Calculated mean nearest-neighbour distance and band gap of sheets that contain tellurium

In this section I turn to 19 sheets that contain tellurium. Their mean nearest-neighbour distance and band gap, as listed below, come from calculations with PBE that I carried out in VASP.

```
crystal,mean nearest-neighbour distance (Å),band gap (eV)
Zr4Te2SeS5,2.6328,0.00
ZrTiTeSe3,2.6347,0.00
HfWTe2Se2,2.6606,0.00
Si2Sn2TeSe3S4,2.4625,0.00
Sc4GeSnTe8,2.8714,0.00
Hf2TiTe3Se3,2.6966,0.00
ZrSnTe2S2,2.6817,0.00
ScInBiSbTe6,2.9404,0.24
Hf3Te2SeS3,2.6423,0.28
YSnSbTe4,3.0773,0.61
ScSnSbTe4,3.0174,0.62
LaSnSbTe4,3.1260,0.69
GaGeTe,2.5463,0.73
SnTe,2.9326,0.75
Hf3TeSeS4,2.5995,0.80
Bi3SbTe4Se2,2.9961,0.94
In6Te3SeS2,2.6935,1.28
In6Te2Se3S,2.6775,1.36
W3TeS5,2.4507,1.66
```

For these crystals, mean nearest-neighbour distance and band gap seem to vary independently of one another.